**Single layers, calculated energy above the bulk, electron affinity and minimum direct gap**

The table lists the energy above the bulk, electron affinity and minimum direct gap of 10 single layers, calculated with PBE+D3(BJ) in the unnamed code.

```
crystal    energy above the bulk (J/m²)  electron affinity (eV)  minimum direct gap (eV)
TiPtSnSe6                         0.499                     4.8                    0.545
CaAsTe3                           0.297                     4.7                    0.808
HfPt2Se6                          0.497                     4.4                    0.972
Bi2TeSe2                          0.421                     4.7                    1.312
HfPt2S6                           0.458                     4.8                    1.403
Ga3Te2Se                          0.325                     3.5                    1.561
WMoO4                             0.458                     5.3                    1.749
AuBr                              0.297                     3.4                    1.948
ZnH2O2                            0.572                     1.6                    2.323
MgAl2H8                           0.372                     3.1                    4.822
```

Energy above the bulk and electron affinity appear unrelated in these data. Mean energy above the bulk: 0.348 J/m² for the 3 crystals that contain tellurium, 0.450 J/m² for the rest.